### Results for crystals that contain gallium: densities of states at the Fermi level

The table lists the densities of states at the Fermi level of 6 crystals that contain gallium, which I calculated with WC in Elk 10.4.9. All structures come from an earlier relaxation with PBEsol. I list the mean atomic mass for reference. It comes from the formula, not from the calculations.

```
crystal  structure  mean atomic mass (u)  DOS at the Fermi level (states/eV per atom)
BaGa2       P6/mmm                    92                                         0.77
CaGa2       P6/mmm                    60                                         0.43
SrGa2       P6/mmm                    76                                         0.42
YGa2        P6/mmm                    76                                         0.41
LiGa2       P6/mmm                    49                                         0.34
GaInN2      P4/mmm                    53                                         0.13
```

At the top of the range in density of states at the Fermi level is BaGa2 with 0.77 states/eV per atom, at the bottom GaInN2 with 0.13 states/eV per atom. In general, where the mean atomic mass is higher, the density of states at the Fermi level tends to be higher too. YGa2 and CaGa2 go against this. YGa2 has the higher mean atomic mass of the two (76 u against 60 u), but its density of states at the Fermi level of 0.41 states/eV per atom is lower than the 0.43 states/eV per atom of CaGa2. Along CaGa2 0.43 states/eV per atom, SrGa2 0.42 states/eV per atom, BaGa2 0.77 states/eV per atom, one element goes down a group of the periodic table, and the density of states at the Fermi level rises at some steps and falls at others.